The following table summarises band gaps for 6 crystals with the wurtzite structure that contain oxygen. The values were computed in VASP at the PBE level. Unlike the other values, the mean atomic mass was not calculated but taken from the formula.

```
crystal  band gap (eV)  mean atomic mass (u)
AlO               0.00                    21
SnO               1.45                    67
MnO               0.00                    35
BaO               2.13                    77
SrO               2.19                    52
CoO               0.14                    37
```

The mean atomic mass and the band gap tend to rise together, with a higher mean atomic mass usually accompanied by a larger band gap. An exception is seen for SnO and SrO: SnO has the higher mean atomic mass of the two (67 u against 52 u), yet its band gap is smaller (1.45 eV against 2.19 eV).